For 9 crystals that contain oxygen, the table gives the band gap on the k-point mesh and net spin moment per atom as calculated with r2SCAN. The calculations were run in VASP 6.6.1. The calculations start from structures that were relaxed earlier with PBE+U. A gap below 0.1 eV counts as zero. The mean atomic mass is taken from the formula of each crystal and does not come from the calculations.

<table>
<tr><th>crystal</th><th>gap on the k-point mesh (eV)</th><th>mean atomic mass (u)</th><th>net moment per atom (μB)</th></tr>
<tr><td>Li5Fe2Ni5O12 (C2)</td><td>0.00</td><td>26</td><td>0.71</td></tr>
<tr><td>NiCu2I6O18 (P-1)</td><td>0.00</td><td>46</td><td>0.07</td></tr>
<tr><td>FeAgGeO4 (P6_222)</td><td>1.71</td><td>43</td><td>0.24</td></tr>
<tr><td>Li4VMnO6 (C2/c)</td><td>0.57</td><td>19</td><td>0.33</td></tr>
<tr><td>Ba2VCoO6 (P-3m1)</td><td>1.66</td><td>48</td><td>0.00</td></tr>
<tr><td>CdCoO2 (Pbam)</td><td>0.00</td><td>51</td><td>0.00</td></tr>
<tr><td>NaCrAs2O7 (P2_1)</td><td>2.29</td><td>31</td><td>0.27</td></tr>
<tr><td>RbK5Cr2O7 (Pc)</td><td>1.66</td><td>33</td><td>0.00</td></tr>
<tr><td>Ni4GeO7 (P6_3)</td><td>0.98</td><td>35</td><td>0.00</td></tr>
</table>

In this table, a higher mean atomic mass mostly goes along with a smaller net spin moment per atom. One exception is NiCu2I6O18 compared with RbK5Cr2O7: its mean atomic mass is higher, 46 u against 33 u, but its net spin moment per atom of 0.07 μB is larger than the 0.00 μB of RbK5Cr2O7.

Not every crystal considered here is necessarily one that can be made, and calculations like these do not settle the question. Some exist only on paper.